## A table of crystals that contain molybdenum with their density and mean nearest-neighbour distance

Let us work through a set of 16 crystals that contain molybdenum. Their density and mean nearest-neighbour distance were calculated with UPET 0.3.1 at the PET-OMAD-S level and are listed below. The mean atomic mass is not a result of the calculations. It follows directly from the chemical formula.

```
crystal,density (g/cm³),mean atomic mass (u),mean nearest-neighbour distance (Å)
NbW2Mo (Pm),14.4,139.1,2.74
W5Mo2C7 (Cm),13.8,85.4,2.18
TaW2Mo2C5 (P3m1),12.7,80.1,2.18
WMo4 (R-3m),11.9,113.5,2.67
TaMo3N4 (P-3m1),10.9,65.6,2.16
Ta2ReMoP4 (Pmm2),10.9,96.0,2.45
Nb3WMo3 (R3m),10.6,107.2,2.68
Ta2Nb3MoC6 (P3m1),10.3,67.4,2.20
NbMo5 (Cmmm),10.1,95.4,2.71
Mo5Ge3 (I4/mcm),9.8,87.2,2.54
MoN (NiAs type),9.3,55.0,2.16
MoN (P6_3mc),9.3,55.0,2.15
NbMoAs2 (Pmm2),8.6,84.7,2.56
VMoC2 (P-3m1),7.4,42.7,2.12
HfMoO4F2 (Pmmm),5.1,47.1,1.91
Ba3SrMo4O16 (P1),5.0,47.5,1.92
```

Comparing the columns, crystals with a higher mean atomic mass mostly have a larger mean nearest-neighbour distance as well. A departure from this is found for WMo4 and NbMo5. Although the mean atomic mass of WMo4 is higher (113.5 u versus 95.4 u), its mean nearest-neighbour distance is smaller (2.67 Å versus 2.71 Å). Reading down the mean nearest-neighbour distance column, NbW2Mo has the largest value at 2.74 Å, and HfMoO4F2 has the smallest at 1.91 Å.